Computed data for films that contain oxygen: ionisation energy, minimum direct gap and electron affinity

For 13 films that contain oxygen, the table gives the ionisation energy, minimum direct gap and electron affinity as calculated with PBE0@PBE in GPAW 26.7.0. The calculations use structures previously relaxed with PBEsol.

| crystal | crystal structure | film | ionisation energy (eV) | minimum direct gap (eV) | electron affinity (eV) |
|---|---|---|---|---|---|
| HfO2(101) | P4_2/nmc | 8.8 Å | 8.352 | 7.04 | 1.5 |
| Lu2Si2O7(110) | C2/m | 15.9 Å | 8.459 | 6.71 | 1.8 |
| RbSO2F(001) | P2_1/m | 20.4 Å | 7.736 | 6.47 | 1.3 |
| SiO2(0001) | P3_121 | 9.1 Å | 10.135 | 6.45 | 3.7 |
| Al2O3(11-20) | R-3 | 7.2 Å | 8.991 | 6.11 | 2.9 |
| LaTaSi2O8(100) | I-4m2 | 6.9 Å | 8.838 | 5.97 | 3.0 |
| Mg2SnO4(010) | Pbam | 4.9 Å | 7.968 | 5.66 | 2.6 |
| Al3GaO6(11-20) | R-3 | 7.3 Å | 9.013 | 5.57 | 3.4 |
| LiNbO3(11-20) | R3c | 7.7 Å | 8.708 | 5.48 | 3.2 |
| Ta2O5(110) | Cmmm | 3.7 Å | 8.353 | 5.48 | 2.9 |
| GeO2(0001) | P3_121 | 7.6 Å | 10.011 | 5.39 | 4.7 |
| Mg2ZnO3(001) | I4/mmm | 6.3 Å | 6.455 | 5.38 | 1.8 |
| AlNO4(100) | P2_1 | 11.6 Å | 8.523 | 4.69 | 3.9 |

Among these crystals, SiO2(0001) has the highest ionisation energy, at 10.135 eV, and Mg2ZnO3(001) the lowest ionisation energy, at 6.455 eV. A larger electron affinity mostly goes with a higher ionisation energy. One exception is AlNO4(100), whose electron affinity (3.9 eV) is larger than that of Al2O3(11-20) (2.9 eV) while its ionisation energy (8.523 eV) is lower than that of Al2O3(11-20) (8.991 eV).